The formation energy, lattice parameter a, band gap and effective electron mass of crystals with the half-Heusler structure, calculated

Calculated values of formation energy, lattice parameter a, band gap and effective electron mass follow for 6 crystals with the half-Heusler structure. Method: r2SCAN-L. Program: VASP.

\begin{tabular}{lrrrr}
\hline
crystal & formation energy (eV/atom) & a (Å) & band gap (eV) & electron mass (mₑ) \\
\hline
ZrPtGe & -1.00 & 6.194 & 1.20 & 1.1 \\
ZrGaAu & -0.53 & 6.281 & 0.68 & 0.4 \\
TiGaAu & -0.36 & 6.074 & 0.64 & 0.8 \\
HfGaAu & -0.45 & 6.234 & 0.59 & 0.4 \\
NbGaPt & -0.62 & 6.049 & 0.58 & 0.1 \\
NbInPt & -0.46 & 6.266 & 0.52 & 0.1 \\
\hline
\end{tabular}

Of the crystals listed, ZrGaAu has the largest lattice parameter a (6.281 Å). The smallest belongs to NbGaPt (6.049 Å). There is no clear relation between the lattice parameter a and the effective electron mass in this table. There is no steady trend in the lattice parameter a across TiGaAu 6.074 Å, ZrGaAu 6.281 Å, HfGaAu 6.234 Å, a series in which one element descends one group.